Table of mean nearest-neighbour distance, density and minimum direct gap for crystals of space group P4/nmm that contain oxygen

Calculations with LDA in VASP gave the mean nearest-neighbour distance, density and minimum direct gap of the 10 crystals of space group P4/nmm that contain oxygen listed here.

```
crystal	mean nearest-neighbour distance (Å)	density (g/cm³)	minimum direct gap (eV)
YClO	2.458	4.907	4.70
LiHO	1.290	1.663	4.23
LaClO	2.585	5.744	3.82
PbO	2.303	9.759	2.13
CaCdO2	2.306	5.968	1.79
MgCdO2	2.097	6.318	1.68
ThSO	2.553	9.085	0.84
CuBiSO	2.323	8.721	0.68
ThSeO	2.611	9.867	0.53
CuBiSeO	2.383	9.256	0.41
```

The crystals with the larger minimum direct gap generally had the lower density. Not every crystal followed this tendency. PbO, with a minimum direct gap of 2.13 eV, had a larger minimum direct gap than CuBiSO (0.68 eV), yet its density of 9.759 g/cm³ was higher than the 8.721 g/cm³ of CuBiSO. The density ranged from 1.663 g/cm³ for LiHO to 9.867 g/cm³ for ThSeO.